Crystals that contain tantalum: calculated minimum direct gap and effective electron mass

We calculated the minimum direct gap and effective electron mass of 7 crystals that contain tantalum with r2SCAN+rVV10 in VASP 6.6.1. The results are collected in the table.

| crystal | minimum direct gap (eV) | electron mass (mₑ) |
|---|---|---|
| Li2TaNbO6 (C2) | 4.1 | 1.45 |
| NaLiTa2O6 (Amm2) | 3.4 | 0.48 |
| TaTl3O4 (I-43m) | 3.1 | 0.43 |
| ScTaSn2O6 (Pmm2) | 2.4 | 0.34 |
| TaFeSb (half-Heusler) | 1.7 | 0.35 |
| TaBiC2 (P6_3mc) | 1.6 | 0.52 |
| HfTa2GeO8 (Pmm2) | 1.5 | 0.82 |

The effective electron mass ranges from 0.34 mₑ for ScTaSn2O6 to 1.45 mₑ for Li2TaNbO6. A plot of the minimum direct gap against the effective electron mass would show no clear trend for this set.